Overview of volume per atom and density in crystals of space group C2/m

This table lists the volume per atom and density of 9 crystals of space group C2/m, as calculated with PBEsol in VASP.

| crystal | volume per atom (Å³) | density (g/cm³) |
|---|---|---|
| Ti5VC6 | 9.68 | 5.18 |
| HfTi2TaO8 | 11.26 | 7.17 |
| Fe6Ru | 11.43 | 9.05 |
| Ni8Pd3Pt | 11.96 | 11.39 |
| V2Mn2O7 | 12.06 | 4.05 |
| ZrTi3S2O6 | 12.71 | 4.30 |
| MnH4Br2O2 | 14.30 | 3.24 |
| Al5Si | 15.78 | 2.86 |
| LaNbO4 | 16.49 | 4.97 |

With 16.49 Å³, LaNbO4 has the largest volume per atom listed, while Ti5VC6 has the smallest at 9.68 Å³. Volume per atom and density tend to move in opposite directions here: a higher density mostly comes with a smaller volume per atom. Against the tendency, Ni8Pd3Pt has a higher density than Ti5VC6 (11.39 g/cm³ against 5.18 g/cm³) and still a volume per atom that is larger, 11.96 Å³ against 9.68 Å³. Heavier atoms explain why Ni8Pd3Pt is denser than Ti5VC6 even with a larger volume per atom. Its mean atomic mass is 81.99 u, compared with 30.20 u for Ti5VC6, and density is mean atomic mass divided by volume per atom.